# Mean nearest-neighbour distance, work function, density of states near the Fermi level and band gap in a set of films with (11-20) faces that contain sulfur

Here we look at 6 films with (11-20) faces that contain sulfur. Their mean nearest-neighbour distance, work function, density of states near the Fermi level and band gap were calculated with PBEsol, using VASP, and are given in the table.

```
crystal,crystal structure,film,mean nearest-neighbour distance (Å),work function (eV),DOS within 0.2 eV of the Fermi level (states/eV per atom),band gap (eV)
Ti2S2O(11-20),P-6m2,8.4 Å,2.16,4.484,0.367,0.00
NiS(11-20),R3m,18.8 Å,2.20,5.253,0.446,0.00
TiS(11-20),–,"11 Å, S at the surface",2.42,3.621,0.819,0.00
Pt2Te2SeS(11-20),P3m1,7.8 Å,2.47,5.055,0.597,0.00
Ti7Te2S5(11-20),–,"11 Å, Te at the surface",2.47,3.766,0.747,0.00
TaHgS2(11-20),R-3m,9.9 Å,2.49,4.941,0.247,0.00
```

The mean nearest-neighbour distance and the density of states near the Fermi level do not seem to be connected in any clear way here. The mean nearest-neighbour distance ranges from 2.16 Å for Ti2S2O(11-20) up to 2.49 Å for TaHgS2(11-20).